# Table of density, bulk modulus, formation energy and Young's modulus for crystals that contain cadmium

For 9 crystals that contain cadmium, density, bulk modulus, formation energy and Young's modulus were calculated with PET-OMAD-S using UPET 0.3.1 and are tabulated below.

```json
[
  {"crystal": "KLiCdTe2", "structure": "I-4m2", "density (g/cm³)": 4.567, "bulk modulus (GPa)": 19.62, "formation energy (eV/atom)": -0.8307, "Young's modulus (GPa)": 20.4},
  {"crystal": "Zn2Cd2SeS3", "structure": "Cm", "density (g/cm³)": 4.872, "bulk modulus (GPa)": 63.25, "formation energy (eV/atom)": -0.6713, "Young's modulus (GPa)": 61.0},
  {"crystal": "Zn2Cd2TeSeS2", "structure": "P-42_1m", "density (g/cm³)": 5.250, "bulk modulus (GPa)": 57.30, "formation energy (eV/atom)": -0.5756, "Young's modulus (GPa)": 55.8},
  {"crystal": "Zn2CdSe3", "structure": "I-4m2", "density (g/cm³)": 5.495, "bulk modulus (GPa)": 57.54, "formation energy (eV/atom)": -0.6267, "Young's modulus (GPa)": 59.9},
  {"crystal": "Cd3SnS4", "structure": "Pm-3m", "density (g/cm³)": 5.920, "bulk modulus (GPa)": 73.75, "formation energy (eV/atom)": -0.5249, "Young's modulus (GPa)": 83.8},
  {"crystal": "Zn3Cd3HgSe7", "structure": "R3m", "density (g/cm³)": 5.941, "bulk modulus (GPa)": 54.58, "formation energy (eV/atom)": -0.5345, "Young's modulus (GPa)": 52.2},
  {"crystal": "MgCd7Si4", "structure": "P-43m", "density (g/cm³)": 5.983, "bulk modulus (GPa)": 62.85, "formation energy (eV/atom)": 0.1427, "Young's modulus (GPa)": 49.4},
  {"crystal": "Cd3AsP", "structure": "Pmm2", "density (g/cm³)": 6.097, "bulk modulus (GPa)": 54.88, "formation energy (eV/atom)": 0.0366, "Young's modulus (GPa)": 54.1},
  {"crystal": "Tl2CdSnSb4", "structure": "Cm", "density (g/cm³)": 6.617, "bulk modulus (GPa)": 38.37, "formation energy (eV/atom)": 0.0955, "Young's modulus (GPa)": 44.4}
]
```

Where the formation energy is higher, the density is mostly higher as well. The trend does not hold for Zn2Cd2TeSeS2 and Zn2CdSe3. Zn2Cd2TeSeS2 has the higher formation energy, -0.5756 eV/atom against -0.6267 eV/atom, but its density is lower, 5.250 g/cm³ against 5.495 g/cm³. Averaged over the 4 crystals that contain selenium, the formation energy is -0.6020 eV/atom. Over the others it is -0.2162 eV/atom.